Summary: band gaps of crystals that contain arsenic

The table lists the band gaps of 11 crystals that contain arsenic, which I calculated with HSE06@PBE in GPAW. The crystal structures had been relaxed with PBEsol before these calculations. The mean atomic mass requires no calculation beyond the formula itself.

```
crystal	band gap (eV)	mean atomic mass (u)
GaIn2As2P (Cm)	0.817	80.03
In6AsP5 (Cm)	1.195	76.56
BaZn2AsP (P3m1)	1.095	74.80
Al2Ga3As5 (Imm2)	1.759	63.77
GaAl3As4 (Cm)	2.070	56.29
Al3Ga3As4P2 (P3m1)	1.765	54.31
Al8SbAs7 (Pmm2)	1.672	53.88
SiGe2As4CO2 (P1)	1.117	51.70
Al2Ga4AsP5 (Cm)	2.158	46.89
Al4As3P (P-43m)	2.009	45.46
Al3As2P (I-4m2)	2.118	43.63
```

The band gap ranges from 0.817 eV for GaIn2As2P to 2.158 eV for Al2Ga4AsP5. Most crystals with a larger band gap have a lower mean atomic mass.

This does not hold for Al2Ga3As5 and SiGe2As4CO2. With 1.759 eV against 1.117 eV, Al2Ga3As5 has the larger band gap, yet its mean atomic mass is higher: 63.77 u against 51.70 u. GaAl3As4 likewise does not follow the tendency when compared with Al8SbAs7. Its band gap is larger (2.070 eV versus 1.672 eV), but its mean atomic mass is higher (56.29 u versus 53.88 u). The mean band gap is 1.936 eV for the 7 crystals that contain aluminium and 1.056 eV for the remaining ones.